### Results for crystals of space group P-43m: Young's modulus and elastic constant C44

Listed below are 8 crystals of space group P-43m together with their Young's modulus and elastic constant C44. Each value comes from a calculation with r2SCAN in GPAW 26.7.0.

| crystal | Young's modulus (GPa) | C44 (GPa) |
|---|---|---|
| Ge5C3 | 257 | 130.00 |
| Si7Ge | 162 | 79.52 |
| Al4SbP3 | 114 | 58.21 |
| ZnCd3S4 | 56 | 30.29 |
| ZnCd3Se4 | 49 | 26.11 |
| Si3Bi4 | 53 | 24.22 |
| ZnCd3Te4 | 44 | 22.80 |
| Hg4SeS3 | 37 | 20.00 |

In most cases, a higher elastic constant C44 goes together with a higher Young's modulus. Compare ZnCd3Se4 and Si3Bi4: the elastic constant C44 is higher for ZnCd3Se4 (26.11 GPa as opposed to 24.22 GPa), yet the Young's modulus of ZnCd3Se4 is lower, at 49 GPa against 53 GPa.